Table of mean nearest-neighbour distance and surface energy for films that contain phosphorus

For 14 films that contain phosphorus, the mean nearest-neighbour distance and surface energy were computed with PET-OMAD-S using UPET, and the results are collected in the following table.

```
crystal            crystal structure    film  mean nearest-neighbour distance (Å)  surface energy (J/m²)
CdSnP2(11-20)                   P3m1   4.2 Å                                 2.45                   0.47
Al4GaAs2P3(11-20)                R3m   7.9 Å                                 2.36                   0.87
NbAsP(100)                      C2/m  11.9 Å                                 2.45                   2.21
MgSiP2(010)                   Pna2_1   4.0 Å                                 2.23                   0.75
In3SbAsP(100)                   Imm2   4.3 Å                                 2.58                   0.45
AlGa2As2P(11-20)                P3m1   6.0 Å                                 2.39                   0.77
Al2AsP(11-20)                    R3m   4.0 Å                                 2.34                   0.75
WP2(100)                        C2/m  14.9 Å                                 2.39                   1.69
AlGaPN(010)                       Cm   7.0 Å                                 1.98                   0.84
Al4SbAsP2(11-20)                 R3m  10.0 Å                                 2.40                   0.74
AlGaSbP(11-20)                   R3m   4.2 Å                                 2.38                   0.51
TiWAsP(010)                     Imm2   9.9 Å                                 2.44                   2.29
CaZn2P2(11-20)                 P-3m1   8.0 Å                                 2.46                   0.87
AlP(10-10)                  wurtzite  13.4 Å                                 2.33                   0.90
```

Of the crystals listed, TiWAsP(010) has the highest surface energy, 2.29 J/m², and In3SbAsP(100) has the lowest surface energy, 0.45 J/m². The mean nearest-neighbour distances and surface energies in the table show no consistent connection. A comparison of TiWAsP(010) and CaZn2P2(11-20) shows that a similar mean nearest-neighbour distance (2.44 Å, 2.46 Å) does not imply a similar surface energy (2.29 J/m², 0.87 J/m²). For the subset of 3 crystals that contain antimony, the average surface energy amounts to 0.57 J/m², whereas the other crystals average 1.13 J/m².